Effective hole mass, band gap and effective electron mass of crystals that contain lithium

The numbers below are calculated, not measured. They give effective hole mass, band gap and effective electron mass for 12 crystals that contain lithium, from LDA runs in SIESTA 5.4.2. The structures were relaxed with PBEsol before these calculations. The mean atomic mass isn't a calculated result. It follows from the formula.

| crystal | hole mass (mₑ) | band gap (eV) | mean atomic mass (u) | electron mass (mₑ) |
|---|---|---|---|---|
| Li2BiSbO6 (R3) | 3.266 | 1.59 | 44.06 | 0.441 |
| KLiNb2O6 (R32) | 1.974 | 1.80 | 32.78 | 0.469 |
| KLiTaNbS6 (R3) | 1.042 | 0.49 | 51.23 | 0.478 |
| Na3LiS4 (P-6m2) | 0.758 | 0.98 | 25.52 | 0.391 |
| KLiTaNbSe6 (R3) | 0.702 | 0.41 | 79.37 | 0.442 |
| Li2S (antifluorite) | 0.699 | 3.25 | 15.31 | 0.354 |
| Li8TeS3 (Pm-3m) | 0.607 | 2.33 | 23.28 | 0.357 |
| Li8Te3S (Pm-3m) | 0.488 | 2.44 | 39.20 | 0.345 |
| Li2Te (antifluorite) | 0.457 | 2.76 | 47.16 | 0.358 |
| NaLiTe (Pnma) | 0.442 | 2.25 | 52.51 | 0.191 |
| LiInTe (Pnma) | 0.327 | 0.55 | 83.12 | 0.232 |
| Ca3Li3SbAsP (P-6) | 0.238 | 0.95 | 40.97 | 0.284 |

- NaLiTe has the smallest effective electron mass here, 0.191 mₑ. At the other end is KLiTaNbS6, with 0.478 mₑ.
- If you sort by effective hole mass, the effective electron mass mostly rises along with it. A larger effective hole mass tends to mean a larger effective electron mass.
- KLiTaNbS6 and Li2BiSbO6 are a counterexample. With 3.266 mₑ against 1.042 mₑ, Li2BiSbO6 has the larger effective hole mass. But its effective electron mass is smaller: 0.441 mₑ, against 0.478 mₑ for KLiTaNbS6.
- Of these crystals, 3 contain niobium. Their mean effective electron mass is 0.463 mₑ, against 0.328 mₑ for the rest.